This table gives 10 crystals of space group Imm2 that contain nitrogen and their band gap and lattice parameter c. All values come from PBE+D3 calculations run in CP2K 2026.2.

```
crystal,band gap (eV),c (Å)
Al3As2N,0.00,5.17
Al2Ga3Sb3N2,0.00,5.55
Ga3As2N,0.00,5.28
In3As2N,0.00,5.72
Ga2BiN3,0.00,4.86
Ga2InN3,0.58,4.72
B3PN2,0.82,3.95
In2B3N5,1.20,4.43
Ge2N2O,2.59,4.87
AlB3N4,3.06,4.70
```

The 3 crystals that contain boron have a mean band gap of 1.69 eV. The others have a mean of 0.45 eV. The table shows a tendency. The larger the band gap, the smaller the lattice parameter c, in most cases. Ge2N2O goes against this tendency when set beside Ga2InN3. Its band gap is larger (2.59 eV against 0.58 eV). Its lattice parameter c is larger (4.87 Å against 4.72 Å).